For 11 crystals that contain scandium, the table gives the shear modulus and elastic constant C44, all calculated in UPET 0.3.1 at the PET-OMat-S level.

```
crystal,structure,shear modulus (GPa),C44 (GPa)
ScAl2,cubic Laves,71.88,70.2
MgScTlAg,F-43m,26.47,41.1
ScNi3,Cu3Au type,66.86,90.3
YScSn,I4/mmm,36.71,35.0
ScTaMo4,F-43m,57.82,64.9
ScVPb2O6,P4/mmm,51.88,25.6
Sc3N2,R-3m,35.33,4.2
Sc2AlInN4,P3m1,53.97,58.0
ScAlAs2,R3m,15.14,7.3
Y2Sc4AlN7,R3m,122.72,121.6
Li2ScTiRh4,R-3m,52.26,51.4
```

On the whole, a higher shear modulus goes along with a higher elastic constant C44 in this table. ScVPb2O6 and MgScTlAg go against the trend. With 51.88 GPa against 26.47 GPa, ScVPb2O6 has the higher shear modulus, yet its elastic constant C44 of 25.6 GPa is lower than the 41.1 GPa of MgScTlAg. Y2Sc4AlN7 comes out on top for shear modulus with 122.72 GPa, while ScAlAs2 sits at the bottom with 15.14 GPa.